# Band gaps calculated for crystals that contain tellurium

For 16 crystals that contain tellurium, the band gaps were obtained from PBEsol calculations carried out in GPAW, and the results are compiled below. Structural relaxation was performed separately, using PBE, before the properties were computed. The values of the mean atomic mass are derived from the composition alone and are not results of the calculations. Band gaps obtained with PBEsol are usually smaller than measured ones.

| crystal | band gap (eV) | mean atomic mass (u) |
|---|---|---|
| Pb2TeSe (P4/mmm) | 0.25 | 155 |
| BiSbTe3 (Cc) | 0.21 | 143 |
| HgZnTe2 (P3m1) | 0.00 | 130 |
| MgSn2Pb2Te2Se3 (Cm) | 0.35 | 117 |
| Zn3PbTe4 (P3m1) | 0.73 | 114 |
| TiTaTe2Se2 (Pm) | 0.00 | 107 |
| Pd2TeSe (P-6m2) | 0.00 | 105 |
| Ru2Sb2TeS (P2_1) | 0.71 | 101 |
| Mn2CdTe3 (P-3m1) | 0.00 | 101 |
| GaTe (I4/mcm) | 0.00 | 99 |
| In2TeS (P2/m) | 0.36 | 97 |
| Zn5FeTe6 (P3m1) | 0.00 | 96 |
| Cd6Te2SeS3 (P3m1) | 0.00 | 92 |
| Mg2Cd2Te3Se (Amm2) | 1.03 | 92 |
| KFeTe2 (C2/c) | 0.27 | 88 |
| Ge4Te2SeS (P2/m) | 0.17 | 82 |

No clear relation between mean atomic mass and band gap is apparent in this set.